For each of 8 sheets that contain selenium, the table gives the effective electron mass and band gap as calculated with LDA in GPAW 26.7.0 with local orbitals. All crystal structures were relaxed beforehand with r2SCAN+D3(BJ).

```
crystal,form,electron mass (mₑ),band gap (eV)
W2TeSe2S,single layer,0.45,1.446
Mo2SeS3,2 layers,0.48,0.904
SnSeS,3 layers,0.34,0.615
HfPtSe2S2,single layer,0.39,0.483
GaIn3Se3S,single layer,0.20,1.379
Ga2TeSe,single layer,0.15,1.281
Sn2SeS3,2 layers,0.35,0.921
Hf2Se3S,2 layers,0.33,0.402
```

Of the crystals listed, Mo2SeS3 has the largest effective electron mass (0.48 mₑ) and Ga2TeSe the smallest effective electron mass (0.15 mₑ). No clear pattern links the band gap to the effective electron mass in these data.